## Crystals that contain cobalt: Sommerfeld coefficient, quasiparticle mass enhancement and maximum instantaneous d-shell moment

The following table presents calculated values of the Sommerfeld coefficient, quasiparticle mass enhancement and maximum instantaneous d-shell moment for 11 crystals that contain cobalt. The calculations were performed in w2dynamics 1.1.5 on the bands of Quantum ESPRESSO 7.5 with PBEsol+DMFT. The crystal structures used in these calculations had previously been relaxed with r2SCAN. The DMFT results are for the paramagnetic state at 600 K.

| crystal | structure | Sommerfeld coefficient γ (mJ/(K²·mol of atoms)) | mass enhancement | max. instantaneous moment of a d shell (μB) |
|---|---|---|---|---|
| CoCu | CsCl type | 22.871 | 3.4 | 1.703 |
| Co3Ni3Pd | R3m | 19.043 | 2.8 | 1.789 |
| YFeCo | Imma | 19.025 | 3.1 | 2.325 |
| NbAlCo2 | Heusler | 6.755 | 2.1 | 1.709 |
| AlCo5Si4 | P4/mmm | 3.894 | 1.5 | 1.322 |
| Co2C | Pnnm | 3.208 | 1.5 | 1.451 |
| Al2CoNi | Heusler | 2.847 | 1.5 | 1.338 |
| TiCoN2 | P3m1 | 2.356 | 1.8 | 1.703 |
| Al7CoNi4Pt2 | Pm | 1.407 | 1.3 | 1.344 |
| Al4CoCu | C2/m | 0.827 | 1.1 | 1.341 |
| Al2CoCu | Cmme | 0.307 | 1.2 | 1.326 |

Among these crystals, the maximum instantaneous d-shell moment is largest for YFeCo (2.325 μB) and smallest for AlCo5Si4 (1.322 μB). As a general tendency, rather than a rule, the crystals with a larger maximum instantaneous d-shell moment are also those with a larger quasiparticle mass enhancement.

Compared with AlCo5Si4, Al4CoCu has the larger maximum instantaneous d-shell moment (1.341 μB against 1.322 μB) and nevertheless the smaller quasiparticle mass enhancement (1.1 against 1.5), contrary to the tendency. A further exception is found for Co3Ni3Pd and CoCu. Although Co3Ni3Pd has the larger maximum instantaneous d-shell moment (1.789 μB against 1.703 μB), its quasiparticle mass enhancement of 2.8 is smaller than that of CoCu, which is 3.4. With values of 1.703 μB and 1.709 μB, CoCu and NbAlCo2 are nearly alike in maximum instantaneous d-shell moment, whereas their quasiparticle mass enhancement of 3.4 and 2.1 sets them clearly apart.